We calculate the volumes per atom of 12 crystals that contain bromine. We use PET-OMat-S and run the calculations in UPET. The table below shows the results. Mean atomic mass is a property of the formula. It is not an output of the calculations.

```
crystal           mean atomic mass (u)  volume per atom (Å³)
Pb2SbBr (P3m1)                     154                 39.65
Li6Br3N (I4/m)                      30                 18.02
Zn2SbBr (R-3m)                      83                 24.23
Au3BrCl2 (Immm)                    124                 27.83
BaBr2 (P-62m)                       99                 35.34
Ce3GaBr3 (Pm-3m)                   104                 31.74
Li2BrCl (R-3m)                      32                 18.95
Na3LiBr4 (P-43m)                    49                 33.34
MgHgPBr (R3m)                       84                 29.65
CsSrBr3 (P1)                        92                 44.07
Tl3PBr6 (Fm-3m)                    112                 36.12
ScAlBr2Cl4 (P-1)                    47                 25.07
```

At the top of the volume per atom scale stands CsSrBr3, with 44.07 Å³. At the bottom stands Li6Br3N, with 18.02 Å³. The volume per atom and the mean atomic mass tend to rise together. A larger volume per atom usually goes with a higher mean atomic mass.

An exception is CsSrBr3 against Au3BrCl2. Its volume per atom is larger (44.07 Å³ against 27.83 Å³), yet its mean atomic mass is lower (92 u against 124 u). Group the crystals. Those that contain lithium (3 of them) average 23.44 Å³ in volume per atom. The remaining ones average 32.63 Å³.